The table below lists 7 films that contain germanium together with their mean nearest-neighbour distance, electron affinity, ionisation energy and surface energy, all of which were calculated with WC in SIESTA 5.4.2.

```
crystal,crystal structure,film,mean nearest-neighbour distance (Å),electron affinity (eV),ionisation energy (eV),surface energy (J/m²)
GeSnO4(100),Cmmm,6.5 Å,1.9184,7.19,8.0,1.01
GeO2(0001),P3_121,7.5 Å,1.7813,5.65,8.2,0.89
MgGeSb2(11-20),P3m1,8.9 Å,2.6660,4.55,4.6,0.29
Si2GeC(11-20),P3m1,6.8 Å,2.0091,4.30,4.4,0.52
ZnCu2GeSe2S2(110),Pmn2_1,10.0 Å,2.2878,4.07,5.1,0.34
Ge4SnTe4S(11-20),R3m,4.2 Å,2.7084,3.88,4.6,0.29
GeSnTe2(110),P4/mmm,12.2 Å,2.8853,3.87,4.3,0.24
```

GeSnTe2(110) stands out with a mean nearest-neighbour distance of 2.8853 Å, the largest in the table, while the mean nearest-neighbour distance of GeO2(0001), at 1.7813 Å, is the smallest. On the whole, the mean nearest-neighbour distance and the surface energy move in opposite directions: where the mean nearest-neighbour distance is larger, the surface energy is mostly lower, with some exceptions. Compare GeSnO4(100) with GeO2(0001): GeSnO4(100) has the larger mean nearest-neighbour distance, 1.9184 Å against 1.7813 Å, while its surface energy of 1.01 J/m² is higher than the 0.89 J/m² of GeO2(0001).